Films with (110) faces that contain gold: surface energy, mean nearest-neighbour distance and density of states near the Fermi level

For 14 films with (110) faces that contain gold, the surface energy, mean nearest-neighbour distance and density of states near the Fermi level given here were calculated with PBE, using VASP.

| crystal | crystal structure | film | surface energy (J/m²) | mean nearest-neighbour distance (Å) | DOS within 0.2 eV of the Fermi level (states/eV per atom) |
|---|---|---|---|---|---|
| LuAu(110) | CsCl type | 20.0 Å | 1.04 | 3.02 | 0.574 |
| InAuPdPt(110) | Pmm2 | 9.5 Å | 0.85 | 2.80 | 0.389 |
| YAu(110) | CsCl type | 7.6 Å | 0.96 | 3.04 | 0.857 |
| InAuSn(110) | I4mm | 9.3 Å | 0.28 | 2.86 | 0.509 |
| CdAuSb(110) | half-Heusler | 11.8 Å | 0.46 | 2.84 | 0.352 |
| NiAu2Pd(110) | P4/mmm | 6.2 Å | 1.26 | 2.66 | 1.282 |
| Au(110) | bcc | 11.7 Å | 0.76 | 2.85 | 0.314 |
| NiAu(110) | P4/mmm | 4.2 Å | 1.27 | 2.60 | 1.620 |
| LuInAu2(110) | Heusler | 7.4 Å | 0.87 | 2.98 | 0.536 |
| Ni2AuIr(110) | Pmmm | 4.3 Å | 1.55 | 2.55 | 1.474 |
| CuAu(110) | P4/mmm | 4.0 Å | 1.09 | 2.64 | 0.336 |
| TiCoAuMo(110) | P4mm | 6.7 Å | 1.79 | 2.55 | 1.310 |
| AgAu(110) | P4/mmm | 10.3 Å | 0.85 | 2.89 | 0.291 |
| Mn2NiAu(110) | P4/mmm | 6.3 Å | 1.31 | 2.56 | 0.648 |

Crystals with a higher surface energy tend, on the whole, to have a smaller mean nearest-neighbour distance. An exception is LuAu(110) compared with CdAuSb(110): its surface energy is higher, 1.04 J/m² against 0.46 J/m², yet its mean nearest-neighbour distance, 3.02 Å, is larger than the 2.84 Å of CdAuSb(110). Another case of this kind concerns YAu(110) and InAuSn(110). The surface energy of YAu(110) is higher, at 0.96 J/m² as opposed to 0.28 J/m², while its mean nearest-neighbour distance is larger, with 3.04 Å for YAu(110) and 2.86 Å for InAuSn(110).